The table below lists minimum optical phonon frequency and shear modulus for 14 crystals of space group Fm-3m. All values were calculated with MACE-MPA-0 in MACE.

<table>
<tr><th>crystal</th><th>min. optical phonon at Γ (cm⁻¹)</th><th>shear modulus (GPa)</th></tr>
<tr><td>Cd2MoSiO6</td><td>-249</td><td>49</td></tr>
<tr><td>La2CrNiO6</td><td>-218</td><td>73</td></tr>
<tr><td>SrCaHf2O6</td><td>-206</td><td>94</td></tr>
<tr><td>BaTi2SnO6</td><td>-194</td><td>95</td></tr>
<tr><td>CaTi2SnO6</td><td>-182</td><td>95</td></tr>
<tr><td>SrSn2PbO6</td><td>-178</td><td>79</td></tr>
<tr><td>SrTi2SnO6</td><td>-166</td><td>97</td></tr>
<tr><td>SrCaTi2O6</td><td>-162</td><td>106</td></tr>
<tr><td>SrTi2PbO6</td><td>-151</td><td>97</td></tr>
<tr><td>Ba2YNbO6</td><td>-93</td><td>68</td></tr>
<tr><td>Mn8CN</td><td>46</td><td>101</td></tr>
<tr><td>TaCo6W</td><td>73</td><td>128</td></tr>
<tr><td>Mg7Zr</td><td>83</td><td>20</td></tr>
<tr><td>Ni7Pd</td><td>115</td><td>92</td></tr>
</table>

The minimum optical phonon frequency ranges from -249 cm⁻¹ for Cd2MoSiO6 to 115 cm⁻¹ for Ni7Pd. Knowing the shear modulus of a crystal in this table does not help predict its minimum optical phonon frequency.

Negative frequencies in the table are imaginary frequencies. They show that the structure is not stable in this form.